We report the electron affinity, ionisation energy and minimum direct gap of 7 films with (110) faces, calculated at the r2SCAN+D3(BJ) level with GPAW. All structures had previously been relaxed at the PBE level.

| crystal | crystal structure | film | electron affinity (eV) | ionisation energy (eV) | minimum direct gap (eV) |
|---|---|---|---|---|---|
| ZnGeP2(110) | I-42d | 5.8 Å | 5.2 | 5.6 | 0.6 |
| LiI(110) | rock salt | 4.3 Å | 1.8 | 6.4 | 4.6 |
| BaO(110) | rock salt | 11.9 Å | 0.8 | 2.8 | 2.2 |
| AlN(110) | zinc blende | 7.8 Å | 2.9 | 5.7 | 3.3 |
| GaCuSe2(110) | I-42d | 10.0 Å | 4.2 | 5.3 | 1.2 |
| CuInS2(110) | I-42d | 7.9 Å | 4.4 | 5.2 | 0.9 |
| GaSb(110) | zinc blende | 8.8 Å | 4.0 | 4.8 | 1.2 |

With 4.6 eV, the minimum direct gap of LiI(110) is the largest in the set. At the other end, ZnGeP2(110) has 0.6 eV. The data show a tendency for minimum direct gap to be smaller where electron affinity is larger. An exception is LiI(110), whose electron affinity of 1.8 eV exceeds that of BaO(110) (0.8 eV), yet whose minimum direct gap (4.6 eV) is larger than that of BaO(110) (2.2 eV).